For 6 crystals of the CdI2 type I ran LDA calculations in FLEUR MaX-R8.1. The table shows the resulting effective electron mass and minimum direct gap. The structures were relaxed beforehand with PBE+D3(BJ), not with the method used for these values. I didn't compute the mean atomic mass. It is simply worked out from the formula.

| crystal | electron mass (mₑ) | minimum direct gap (eV) | mean atomic mass (u) |
|---|---|---|---|
| PbI2 | 0.3 | 2.0 | 153.7 |
| CdI2 | 0.4 | 2.3 | 122.1 |
| MgI2 | 0.5 | 3.5 | 92.7 |
| HfS2 | 0.5 | 1.6 | 80.9 |
| PtO2 | 0.9 | 1.8 | 75.7 |
| ZrS2 | 0.5 | 1.3 | 51.8 |

- I get the largest effective electron mass for PtO2, 0.9 mₑ, and the smallest effective electron mass for PbI2, 0.3 mₑ.
- The mean atomic mass and the effective electron mass run against each other fairly well: a higher mean atomic mass mostly means a smaller effective electron mass, with some exceptions.
- One case that doesn't fit is PtO2 compared with ZrS2. The mean atomic mass of PtO2 is 75.7 u and that of ZrS2 is 51.8 u, but the effective electron mass of PtO2 (0.9 mₑ) is larger than the 0.5 mₑ of ZrS2.
- I get a mean effective electron mass of 0.4 mₑ for the 3 crystals that contain iodine and 0.6 mₑ for all others.